Gap between filled and empty levels and substitution energy of point defects in crystals that contain caesium

The following table gathers 7 point defects in crystals that contain caesium. For each of them, the gap between filled and empty levels and substitution energy were obtained by calculation with PBEsol in SIESTA.

<table>
<tr><th>crystal</th><th>crystal structure</th><th>defect</th><th>gap between filled and empty levels (eV)</th><th>substitution energy (eV)</th></tr>
<tr><td>CsMo3S3</td><td>P6_3/m</td><td>Sb-doped, cell of 28 atoms</td><td>0.10</td><td>3.762</td></tr>
<tr><td>Cs2PtH6</td><td>Fm-3m</td><td>Fe-doped, cell of 36 atoms</td><td>0.00</td><td>3.407</td></tr>
<tr><td>Cs2PtIBr3</td><td>Amm2</td><td>Te-doped, cell of 28 atoms</td><td>0.00</td><td>2.238</td></tr>
<tr><td>Cs2SnI6</td><td>Fm-3m</td><td>Ga-doped, cell of 36 atoms</td><td>0.00</td><td>0.410</td></tr>
<tr><td>Cs2P3</td><td>Fmmm</td><td>K-doped, cell of 30 atoms</td><td>0.65</td><td>0.391</td></tr>
<tr><td>CsKHCl</td><td>P4mm</td><td>Br-doped, cell of 32 atoms</td><td>2.99</td><td>0.330</td></tr>
<tr><td>Cs2CdSe2O6</td><td>R-3m</td><td>Zn-doped, cell of 44 atoms</td><td>3.67</td><td>-0.216</td></tr>
</table>

The gap between filled and empty levels tends to run against the substitution energy. Crystals whose substitution energy is higher mostly show a smaller gap between filled and empty levels, though not in every case. Compare Sb-doped CsMo3S3 with Te-doped Cs2PtIBr3. The substitution energy is 3.762 eV for Sb-doped CsMo3S3 and 2.238 eV for Te-doped Cs2PtIBr3, so that of Sb-doped CsMo3S3 is higher. Even so, the gap between filled and empty levels of Sb-doped CsMo3S3, 0.10 eV, is larger than that of Te-doped Cs2PtIBr3, 0.00 eV. The energies below are for neutral defects, with the pure elements serving as the source and sink of atoms.